With HSE06+D3(BJ) in VASP 6.6.1, the band gap and ionisation energy were calculated for 7 films that contain zinc. The results are listed in the table. For the structures, an earlier relaxation with r2SCAN was used.

```json
[
  {"crystal": "ZnCdO2(11-20)", "crystal structure": "P3m1", "film": "10.1 Å", "band gap (eV)": 2.02, "ionisation energy (eV)": 6.6},
  {"crystal": "MgZnO2(10-10)", "crystal structure": "R-3m", "film": "4.3 Å", "band gap (eV)": 2.11, "ionisation energy (eV)": 5.0},
  {"crystal": "ZnHgTeSe(11-20)", "crystal structure": "P3m1", "film": "6.5 Å", "band gap (eV)": 2.14, "ionisation energy (eV)": 6.0},
  {"crystal": "ZnHgTeS(11-20)", "crystal structure": "P3m1", "film": "4.3 Å", "band gap (eV)": 2.93, "ionisation energy (eV)": 6.3},
  {"crystal": "InGaZnO4(11-20)", "crystal structure": "R3m", "film": "8.2 Å", "band gap (eV)": 3.04, "ionisation energy (eV)": 7.1},
  {"crystal": "ZnSe(11-20)", "crystal structure": "wurtzite", "film": "8.1 Å", "band gap (eV)": 3.23, "ionisation energy (eV)": 6.5},
  {"crystal": "ZnPbO2(010)", "crystal structure": "P2_1/m", "film": "5.5 Å", "band gap (eV)": 3.65, "ionisation energy (eV)": 5.8}
]
```

The band gap ranges from 2.02 eV for ZnCdO2(11-20) to 3.65 eV for ZnPbO2(010). The ionisation energy and the band gap are not related in any clear way here.